The table lists the gap between filled and empty levels and outward shift of the neighbours of 6 point defects in crystals that contain silicon, calculated with r2SCAN+rVV10 in the unnamed plane-wave code.

```
crystal    crystal structure                                             defect  gap between filled and empty levels (eV)  mean outward shift of neighbours (Å)
Si9Sn                    R3m  Sn-on-Si antisite (site 1 of 9), cell of 30 atoms                                      0.03                                  0.17
SiGe2Sn                P-4m2                Sn-on-Ge antisite, cell of 32 atoms                                      0.22                                  0.13
Si3Ge2                  Imm2         Si vacancy (site 3 of 6), cell of 29 atoms                                      0.00                                 -0.15
Si3Ge5Sn2                 C2         Si vacancy (site 2 of 2), cell of 29 atoms                                      0.00                                 -0.31
InCuSiSe4                I-4                       Si vacancy, cell of 34 atoms                                      1.07                                 -0.50
Si4Ge5Sn               I-4m2         Ge vacancy (site 1 of 3), cell of 29 atoms                                      0.00                                 -0.64
```

No clear relation between gap between filled and empty levels and outward shift of the neighbours emerges from the table.